**Computed densities of states near the Fermi level across crystals of space group P-4m2**

Here we look at 7 crystals of space group P-4m2. Their densities of states near the Fermi level were calculated in the unnamed code with r2SCAN, and the table below shows the results. The structures entering these calculations come from an earlier relaxation with PBE. Keep in mind that the mean atomic mass needs no calculation at all: the formula alone determines it.

```
crystal,DOS within 0.2 eV of the Fermi level (states/eV per atom),mean atomic mass (u)
TiTaO4,0.349,49
TaCo3Rh3W,0.387,106
Ni2CuAg3Sn2,0.416,93
La2FeCoSi2,0.498,75
TiCo3Rh3W,0.631,90
V3Zn3Ga2N2,0.671,52
V3Ga2Ni3N2,0.699,50
```

Knowing the density of states near the Fermi level of a crystal here tells you little about its mean atomic mass, since the two show no clear connection. The density of states near the Fermi level is highest for V3Ga2Ni3N2, at 0.699 states/eV per atom, and lowest for TiTaO4, at 0.349 states/eV per atom. These results do not establish that every crystal listed can be made, and some of them exist only on paper.